**Table of mean nearest-neighbour distance and band gap: single layers**

Each row below is one of 8 single layers, with its mean nearest-neighbour distance and band gap as calculated by VASP 6.6.1 using PBE+D4.

```
crystal  mean nearest-neighbour distance (Å)  band gap (eV)
ZnHgBr4                               2.6716            2.0
GaTe                                  2.5540            1.6
BiSbSe3                               2.8573            0.7
GaInSe3                               2.5015            0.5
As                                    2.4720            0.3
GaCuSeS                               2.3241            0.0
GaAgSeS                               2.4476            0.0
GaAuSeS                               2.4370            0.0
```

Crystals with a larger mean nearest-neighbour distance tend to have a larger band gap as well, though not in every case. The trend does not hold for BiSbSe3 and ZnHgBr4. BiSbSe3 has a larger mean nearest-neighbour distance than ZnHgBr4 (2.8573 Å and 2.6716 Å). Its band gap of 0.7 eV is still smaller than the 2.0 eV of ZnHgBr4. If you split the table, the 5 crystals that contain selenium come to a mean band gap of 0.2 eV, compared with 1.3 eV for the rest.